# Change in volume per atom and distance to the site's neighbours of point defects in crystals that contain molybdenum

Below are 20 point defects in crystals that contain molybdenum with their change in volume per atom and distance to the site's neighbours, all computed with rev-vdW-DF2 using VASP 6.6.1.

\begin{tabular}{lrrrr}
\hline
crystal & crystal structure & defect & change in volume (\%) & mean distance to neighbours (Å) \\
\hline
TaMoTeSe3 & P3m1 & 16.7\% Sb & 0.8 & 2.97 \\
TaMoTe4 & P-6m2 & Sb-doped, cell of 24 atoms & 3.1 & 2.96 \\
WMoTe4 & P-6m2 & In-doped, −1.5\% biaxial strain in the (0001) plane, cell of 24 atoms & 3.5 & 2.93 \\
Mo4Te7Se & Pm & 12.5\% Al & 0.5 & 2.86 \\
Mo4Te7S & P3m1 & Sb-doped, cell of 36 atoms & 3.0 & 2.86 \\
W2Mo2Te5Se3 & P3m1 & Sb-doped, cell of 36 atoms & -0.3 & 2.79 \\
NbMoTe4 & P-6m2 & V-doped, cell of 24 atoms & -0.3 & 2.70 \\
Nb2WMoSe8 & Pmm2 & Br-doped, cell of 24 atoms & 0.4 & 2.68 \\
WMoTeSe3 & P3m1 & Nb-doped, cell of 36 atoms & 0.2 & 2.59 \\
WMoTe3Se & P3m1 & 16.7\% As & -4.1 & 2.53 \\
Mo2Te3S & P3m1 & 12.5\% Fe & -0.2 & 2.53 \\
MoTeSe & Cm & 25\% As & -3.7 & 2.52 \\
Mo4TeSe3S4 & Pm & 25\% Nb & 0.9 & 2.49 \\
Ta3MoSe8 & Cm & 12.5\% P & -1.0 & 2.45 \\
W3MoSe8 & P-6m2 & Fe-doped, cell of 36 atoms & -0.5 & 2.45 \\
WMoS4 & Pmma & P-doped, cell of 24 atoms & -0.9 & 2.42 \\
NbMo3Se8 & P-6m2 & P-doped, cell of 36 atoms & -0.9 & 2.42 \\
CrMoSe2S2 & P3m1 & 25\% P & -2.6 & 2.41 \\
Mo4Se3S5 & P3m1 & 8.33\% Fe & -0.7 & 2.38 \\
NbWMo2S8 & Pmm2 & V-doped, cell of 24 atoms & -0.4 & 2.37 \\
\hline
\end{tabular}

On the whole, the distance to the site's neighbours is larger for crystals whose change in volume per atom is larger. Not every pair fits. Although the change in volume per atom of V-doped NbWMo2S8 is larger than that of WMoTe3Se with 16.7% As (-0.4 %, -4.1 %), its distance to the site's neighbours, 2.37 Å, is smaller than the 2.53 Å of WMoTe3Se with 16.7% As. The largest distance to the site's neighbours belongs to TaMoTeSe3 with 16.7% Sb, at 2.97 Å, and the smallest distance to the site's neighbours to V-doped NbWMo2S8, at 2.37 Å.